**Calculated volume per atom and density for crystals of two elements**

The volume per atom and density of 9 crystals of two elements were calculated with RPBE+D3, using VASP 6.6.1, and are given in the table. The mean atomic mass column comes from the formula, not from the calculations.

```
crystal    structure  mean atomic mass (u)  volume per atom (Å³)  density (g/cm³)
Cu3Au     Cu3Au type                    97                 13.46            11.96
PdBi2           C2/m                   175                 25.62            11.33
HfO2          Pca2_1                    70                 11.24            10.37
TaS2       CdI2 type                    82                 19.53             6.95
GaAs     zinc blende                    72                 23.40             5.13
TiSe2      CdI2 type                    69                 22.23             5.12
Mg3Sb2         P-3m1                    63                 26.36             3.99
KBr        rock salt                    60                 39.62             2.49
CaCl2         rutile                    37                 29.28             2.10
```

Crystals with a higher density mostly have a higher mean atomic mass, with some exceptions. Compare Cu3Au and PdBi2. Cu3Au has a higher density (11.96 g/cm³ vs 11.33 g/cm³), but its mean atomic mass is lower: 97 u vs 175 u. Volume per atom: 25.62 Å³ for PdBi2, 13.46 Å³ for Cu3Au. Because of this, PdBi2 is less dense than Cu3Au even though its atoms are heavier. The density of Cu3Au, 11.96 g/cm³, is the highest in the table. That of CaCl2, 2.10 g/cm³, is the lowest.